We compute the band gaps of 12 crystals that contain aluminium with HSE06@PBE, using GPAW, and collect the results in the table below. We relax all crystal structures with PBEsol before these calculations. The mean atomic mass column reflects the composition only and is not a result of the calculations.

| crystal | structure | band gap (eV) | mean atomic mass (u) |
|---|---|---|---|
| Al2SiO5 | Cmcm | 7.54 | 20.3 |
| Al7GaN8 | Pmm2 | 4.50 | 23.2 |
| Al2BP3 | P3m1 | 1.69 | 26.3 |
| Al5Ga3N8 | Cm | 4.59 | 28.5 |
| Al2Ga3N5 | Imm2 | 3.92 | 33.3 |
| AlCl3 | R-3c | 4.79 | 33.3 |
| AlGa2As2P | I-4m2 | 2.11 | 57.9 |
| AlGaIn3P5 | Cm | 1.98 | 59.6 |
| AlGa7As8 | P-4m2 | 1.40 | 69.7 |
| Al4Ga2Sb3As3 | Cm | 1.00 | 69.8 |
| MgZnAl4Te8 | F-43m | 1.17 | 87.0 |
| AlGa7Sb8 | Pmm2 | 0.79 | 93.1 |

A larger band gap mostly goes with a lower mean atomic mass in this set. Al2Ga3N5 and Al2BP3 illustrate a departure: the band gap is 3.92 eV for Al2Ga3N5 and 1.69 eV for Al2BP3, but the mean atomic mass of Al2Ga3N5 (33.3 u) is higher than that of Al2BP3 (26.3 u).